# Density, bulk modulus, Poisson's ratio and volume per atom of crystals that contain selenium

The density, bulk modulus, Poisson's ratio and volume per atom given here for 13 crystals that contain selenium are calculated values (Stillinger-Weber, LAMMPS).

```
crystal	density (g/cm³)	bulk modulus (GPa)	Poisson's ratio	volume per atom (Å³)
Cd5HgSeS5 (P3m1)	5.471	60.9	0.25	25.341
Cd5HgSe3S3 (P3m1)	5.766	57.3	0.26	26.295
Zn2Cd4Se5S (P3m1)	5.478	59.2	0.27	25.447
Zn3Cd5Te2Se2S4 (Cm)	5.245	63.9	0.28	25.715
Cd2HgSe2S (Imm2)	6.350	56.6	0.28	26.824
Zn2Cd3TeSe4 (Cm)	5.656	57.9	0.28	26.762
ZnCd3Te2Se2 (Cmm2)	5.773	51.6	0.29	29.332
Cd2Hg6SeS7 (Cm)	7.073	64.3	0.32	25.409
Zn3HgSe2S2 (Pmm2)	5.678	76.1	0.32	22.620
Zn2Hg2Se3S (Pm)	6.753	65.5	0.33	24.618
ZnHg3SeS3 (Pm)	7.126	68.6	0.33	24.536
Hg2SeS (Cc)	8.001	59.4	0.34	26.577
Hg2TeSe (R3m)	8.182	46.4	0.34	30.837
```

For most pairs of crystals in the table, the one with the higher Poisson's ratio also has the higher density. Compared with Cd5HgSe3S3, Zn3Cd5Te2Se2S4 has a higher Poisson's ratio (0.28 against 0.26) and nevertheless a lower density (5.245 g/cm³ against 5.766 g/cm³). The mean Poisson's ratio is 0.28 over the 8 entries that contain cadmium and 0.33 over all other entries.